This table gives calculated values of the work function and density of states near the Fermi level for 11 films with (110) faces. All values come from PBE calculations run in GPAW 26.7.0 with local orbitals. For the structure relaxation, PBEsol was used, which is not the method behind the values shown here.

| crystal | crystal structure | film | work function (eV) | DOS within 0.2 eV of the Fermi level (states/eV per atom) |
|---|---|---|---|---|
| Co(110) | fcc | 6.1 Å | 3.507 | 1.162 |
| TiAlCuIr(110) | – | 8 Å, Ti at the surface | 4.199 | 0.645 |
| AlCuPtIr(110) | – | 8 Å, Pt at the surface | 5.148 | 0.617 |
| TiCo(110) | – | 12 Å, Ti at the surface | 4.127 | 0.971 |
| ScInCu2(110) | Heusler | 6.7 Å | 4.045 | 0.636 |
| MnCo(110) | CsCl type | 9.9 Å | 4.696 | 1.114 |
| AlCoCuIr(110) | – | 8 Å, Co at the surface | 4.838 | 0.965 |
| FePt(110) | – | 8 Å, Fe at the surface | 4.957 | 1.095 |
| Al2CuIr(110) | – | 8 Å, Al at the surface | 4.761 | 0.412 |
| Si2C(110) | Imma | 11.3 Å | 4.562 | 0.222 |
| AlCu(110) | P4/mmm | 15.8 Å | 4.459 | 0.301 |

The work function and the density of states near the Fermi level vary here without any evident relation to each other. Of all crystals in the table, Co(110) has the highest density of states near the Fermi level (1.162 states/eV per atom), and Si2C(110) has the lowest density of states near the Fermi level (0.222 states/eV per atom). Among the crystals in the table, 4 contain cobalt. Their mean density of states near the Fermi level is 1.053 states/eV per atom, compared with 0.561 states/eV per atom for all others.